Here are 9 crystals that contain silver with their effective electron mass and band gap. These values come from LDA calculations run in PySCF 2.15.1. Before these calculations, the structures had been relaxed with a different method, PBE. Keep in mind that the mean atomic mass comes from the formula, not from the calculations.

| crystal | mean atomic mass (u) | electron mass (mₑ) | band gap (eV) |
|---|---|---|---|
| K2AlAgCl6 (Fm-3m) | 42.6 | 0.30 | 1.67 |
| KTaAg2S4 (I-42m) | 70.5 | 0.55 | 1.30 |
| K4Ag2BiSb (Amm2) | 87.9 | 0.20 | 0.90 |
| KNbAg2S4 (I-42m) | 59.5 | 0.45 | 0.84 |
| AgBr (zinc blende) | 93.9 | 0.18 | 0.84 |
| Cs2K2Ag2BiSb (Pm) | 111.3 | 0.20 | 0.82 |
| Cs4Ag2BiSb (Amm2) | 134.8 | 0.20 | 0.81 |
| Cs3KAg2BiSb (Pm) | 123.0 | 0.20 | 0.80 |
| CsK3Ag2BiSb (Pm) | 99.6 | 0.20 | 0.77 |

- Looking down the columns, crystals with a larger band gap usually show a lower mean atomic mass.
- Compare Cs4Ag2BiSb with CsK3Ag2BiSb. Although Cs4Ag2BiSb has the larger band gap, 0.81 eV against 0.77 eV, its mean atomic mass of 134.8 u is higher than that of CsK3Ag2BiSb, 99.6 u.
- If you sort by band gap, K2AlAgCl6 comes out on top with 1.67 eV and CsK3Ag2BiSb at the bottom with 0.77 eV.

Whether every one of these crystals can be made is a separate question that these calculations do not answer. Some exist only on paper.